### Calculated bulk modulus and Young's modulus of crystals of two elements

What follows is a table of bulk modulus and Young's modulus for 11 crystals of two elements, computed with the unnamed plane-wave code at the PBEsol level. The mean atomic mass is included for reference and comes from the formula, not from the calculations.

```
crystal   structure  bulk modulus (GPa)  Young's modulus (GPa)  mean atomic mass (u)
ReGe2          C2/m                 174                    261                   110
PtIr3    Cu3Au type                 361                    489                   193
CdO        P4_2/mnm                  92                     39                    64
ZnSe       wurtzite                  65                     74                    72
Nb3W5           R32                 261                    210                   150
Zr3N4         I-43d                 113                     48                    47
NbSi2        P6/mmm                 167                    134                    50
YAl3     Cu3Au type                  81                    155                    42
TiAl3    Cu3Au type                 112                    183                    32
TaAg5          C2/m                 141                    124                   120
HgF2       fluorite                 101                     41                    80
```

The Young's modulus ranges from 39 GPa for CdO up to 489 GPa for PtIr3. A higher Young's modulus mostly goes together with a higher bulk modulus in this set, with some exceptions. An example that runs the other way is YAl3, whose Young's modulus of 155 GPa is higher than the 48 GPa of Zr3N4, while its bulk modulus, 81 GPa, is lower than the 113 GPa found for Zr3N4. The same kind of departure appears when ZnSe is compared with CdO. The Young's modulus of ZnSe is higher, at 74 GPa versus 39 GPa, while its bulk modulus is lower, at 65 GPa versus 92 GPa.